The table lists volume per atom and density of states near the Fermi level for 7 crystals of three elements, calculated with PBE in VASP.

```
crystal             volume per atom (Å³)  DOS within 0.2 eV of the Fermi level (states/eV per atom)
InAuPd2 (Heusler)                 17.186                                                       0.39
Sc2Zr3Al3 (Amm2)                  20.796                                                       0.88
Ti2Al3Ru3 (P-4m2)                 14.628                                                       0.50
La2Ir2I (P6_3/mmc)                29.316                                                       0.71
Zr2HfC3 (P-3m1)                   12.889                                                       0.15
Zr4Hf3In (Pmm2)                   22.841                                                       0.90
SrV2C2 (P4mm)                     16.941                                                       0.69
```

A larger volume per atom tends to go with a higher density of states near the Fermi level. InAuPd2 and Ti2Al3Ru3 break the pattern. The volume per atom of InAuPd2 is larger (17.186 Å³ against 14.628 Å³), but its density of states near the Fermi level is lower (0.39 states/eV per atom against 0.50 states/eV per atom). The largest volume per atom belongs to La2Ir2I (29.316 Å³), the smallest to Zr2HfC3 (12.889 Å³).